The values of mean nearest-neighbour distance, ionisation energy, minimum direct gap and surface energy in this table are calculated, not measured. They come from PBEsol runs in VASP for 14 films with (11-20) faces.

```
crystal	crystal structure	film	mean nearest-neighbour distance (Å)	ionisation energy (eV)	minimum direct gap (eV)	surface energy (J/m²)
Cs2PtC2(11-20)	P-3m1	8.4 Å	2.14	2.3	0.82	0.3
Ge2TeS(11-20)	R3m	10.0 Å	2.50	4.7	0.64	0.3
AuAsTe2(11-20)	P3m1	4.7 Å	2.62	4.9	0.23	0.2
Al2Ga2SbAs3(11-20)	R3m	10.2 Å	2.47	4.9	0.93	0.7
AlGaSbP(11-20)	P3m1	6.1 Å	2.42	5.1	0.74	0.5
Al2SbAs(11-20)	R3m	8.4 Å	2.50	5.1	1.19	0.6
NaBiSe2(11-20)	R3m	7.4 Å	2.67	5.1	1.47	0.2
AlB3N4(11-20)	P3m1	6.7 Å	1.54	5.4	2.29	1.1
MgCdTe2(11-20)	R3m	6.9 Å	2.75	5.5	1.88	0.3
Al2GaN3(11-20)	P3m1	7.8 Å	1.85	5.6	2.05	2.3
ZnHgSe2(11-20)	P3m1	8.3 Å	2.46	5.6	1.23	0.2
CdHgS2(11-20)	R3m	6.2 Å	2.48	5.7	1.28	0.4
Mg2Cd2HgS5(11-20)	R3m	6.1 Å	2.43	5.9	1.89	0.5
MgTe(11-20)	wurtzite	4.6 Å	2.73	6.0	3.04	0.3
```

The minimum direct gap and the ionisation energy tend to rise together. Some crystals do not follow this. AlB3N4(11-20) has a larger minimum direct gap than CdHgS2(11-20), at 2.29 eV against 1.28 eV. Yet its ionisation energy is lower, at 5.4 eV against 5.7 eV. Likewise, Cs2PtC2(11-20) has a larger minimum direct gap than AuAsTe2(11-20), at 0.82 eV compared with 0.23 eV. Its ionisation energy of 2.3 eV is nevertheless lower than the 4.9 eV of AuAsTe2(11-20). The minimum direct gap ranges from 0.23 eV for AuAsTe2(11-20) to 3.04 eV for MgTe(11-20).